**Computed band gap and effective electron mass of crystals that contain oxygen**

Calculations with GLLB-SC in GPAW gave the band gap and effective electron mass for 6 crystals that contain oxygen, which are tabulated below. The calculations were carried out on structures relaxed with PBEsol. The mean atomic mass in the table was obtained directly from the formula and not from the calculations.

```
crystal,band gap (eV),mean atomic mass (u),electron mass (mₑ)
Si3GeO8 (P-4),8.901,24,0.68
LiGaO2 (Pna2_1),6.059,27,0.46
TiGeO4 (Pmn2_1),3.590,31,0.72
CdAl2O4 (spinel),5.054,33,0.37
PbCO3 (Pnma),5.679,53,0.73
PbSb2O6 (P-31m),3.408,61,0.46
```

The effective electron mass and the band gap did not follow each other in any evident way. The calculations placed PbCO3 at the top of the range in effective electron mass, with 0.73 mₑ, and CdAl2O4 at the bottom, with 0.37 mₑ.